## Computed shear modulus, elastic constant C11 and band gap for crystals of space group P-43m that contain selenium

Listed here are 6 crystals of space group P-43m that contain selenium together with their shear modulus, elastic constant C11 and band gap. All values were obtained from r2SCAN calculations carried out in the unnamed code.

| crystal | shear modulus (GPa) | C11 (GPa) | band gap (eV) |
|---|---|---|---|
| FeCu3Se4 | 18 | 59 | 0.0 |
| ZnHg3Se4 | 16 | 65 | 0.0 |
| NbAu3Se4 | 17 | 67 | 0.7 |
| Mg3ZnSe4 | 20 | 68 | 2.8 |
| ZnCd3Se4 | 18 | 69 | 1.2 |
| ZnBe3Se4 | 47 | 120 | 3.2 |

A larger band gap tends to go with a higher elastic constant C11, although the relation is not strict. The tendency does not hold for Mg3ZnSe4 and ZnCd3Se4: Mg3ZnSe4 has the larger band gap of the two, 2.8 eV against 1.2 eV, but its elastic constant C11, 68 GPa, is lower than that of ZnCd3Se4, 69 GPa.